**Crystals of space group P-6 and their calculated mean nearest-neighbour distance and density**

For 11 crystals of space group P-6, the table gives the mean nearest-neighbour distance and density as obtained from PBEsol calculations carried out with GPAW 26.7.0. No calculation enters the mean atomic mass. It follows from the formula of each crystal.

```
crystal      mean nearest-neighbour distance (Å)  mean atomic mass (u)  density (g/cm³)
Si3Sn3P8                                    2.33                 49.16             3.31
Na2Sr2CS                                    2.78                 44.22             3.42
Zr3Si3N8                                    1.83                 33.57             4.13
Ca3Ag3SbAsP                                 2.79                 74.61             5.83
Ti3Co3Si2Ge                                 2.40                 49.91             6.46
Ti3Ni3SiGe2                                 2.41                 54.78             6.84
Nb3Co3SiGe2                                 2.44                 69.87             8.53
TiTa2N3                                     2.06                 75.30            11.47
Ta5NbN6                                     2.08                 90.14            13.33
TaWC2                                       2.11                 97.20            14.20
Pt6Si2Ge                                    2.47                144.36            16.36
```

- On the whole, the density is higher where the mean atomic mass is higher.
- Si3Sn3P8 and Zr3Si3N8 show that the rule can fail. The mean atomic mass is higher for Si3Sn3P8 (49.16 u) than for Zr3Si3N8 (33.57 u), whereas the density is lower for Si3Sn3P8 (3.31 g/cm³) than for Zr3Si3N8 (4.13 g/cm³).
- Although the atoms of Si3Sn3P8 are heavier, it is the less dense of the two, because they take up more room: the volume per atom is 24.6 Å³ for Si3Sn3P8 against 13.5 Å³ for Zr3Si3N8. Since density is the mean atomic mass divided by the volume per atom, the larger volume more than offsets the heavier atoms.
- Another case of this kind is Ca3Ag3SbAsP compared with Ti3Ni3SiGe2. Although the mean atomic mass of Ca3Ag3SbAsP (74.61 u) is higher than that of Ti3Ni3SiGe2 (54.78 u), the density of Ca3Ag3SbAsP (5.83 g/cm³) is lower than that of Ti3Ni3SiGe2 (6.84 g/cm³).
- The volume per atom of Ca3Ag3SbAsP is 21.2 Å³, while that of Ti3Ni3SiGe2 is 13.3 Å³. This difference is why Ca3Ag3SbAsP ends up less dense than Ti3Ni3SiGe2, despite its heavier atoms, since density is the mean atomic mass divided by the volume per atom.
- Averaged over the 3 crystals that contain tantalum, the density is 13.00 g/cm³. For the remaining crystals the mean is 6.86 g/cm³.
- Ca3Ag3SbAsP and TiTa2N3 have nearly the same mean atomic mass (74.61 u and 75.30 u), but clearly different values of density, 5.83 g/cm³ and 11.47 g/cm³.
- The density ranges from 3.31 g/cm³ for Si3Sn3P8 to 16.36 g/cm³ for Pt6Si2Ge.